Point defects in crystals that contain tungsten, calculated maximum shift of a host atom and gap between filled and empty levels

For 12 point defects in crystals that contain tungsten we calculated the maximum shift of a host atom and gap between filled and empty levels with GFN1-xTB in tblite 0.8.0. The values are set out in the following table.

| crystal | crystal structure | defect | max. shift of a host atom (Å) | gap between filled and empty levels (eV) |
|---|---|---|---|---|
| WMoSe4 | Pmma | W interstitial, cell of 25 atoms | 1.254 | 0.000 |
| WSe2 | P6_3/mmc | H interstitial, cell of 25 atoms | 0.121 | 0.000 |
| WMoSe3S | Cm | Mo interstitial, cell of 25 atoms | 1.237 | 0.000 |
| W4Se7S | P3m1 | H interstitial, cell of 37 atoms | 0.075 | 0.000 |
| WMoS4 | P-6m2 | Cu interstitial, +3% biaxial strain in the (0001) plane, cell of 25 atoms | 0.344 | 0.000 |
| W4Se5S3 | Pm | S-on-W antisite (site 2 of 4), cell of 24 atoms | 0.100 | 0.151 |
| W3MoS8 | P-6m2 | S-on-W antisite (site 2 of 2), cell of 48 atoms | 0.081 | 0.258 |
| W3MoSe4S4 | Pm | Se-on-W antisite (site 1 of 3), cell of 24 atoms | 0.150 | 0.303 |
| WS2 | P6_3/mmc | S vacancy, −1.5% biaxial strain in the (0001) plane, cell of 23 atoms | 0.072 | 0.448 |
| WMoSe2S2 | P3m1 | S vacancy (site 2 of 4), cell of 35 atoms | 0.163 | 0.484 |
| WSeS | P3m1 | Se vacancy (site 4 of 4), cell of 35 atoms | 0.159 | 0.537 |
| W4SeS7 | P3m1 | S interstitial, cell of 49 atoms | 1.516 | 1.108 |

For this set of crystals, knowing the maximum shift of a host atom gives little guide to the gap between filled and empty levels.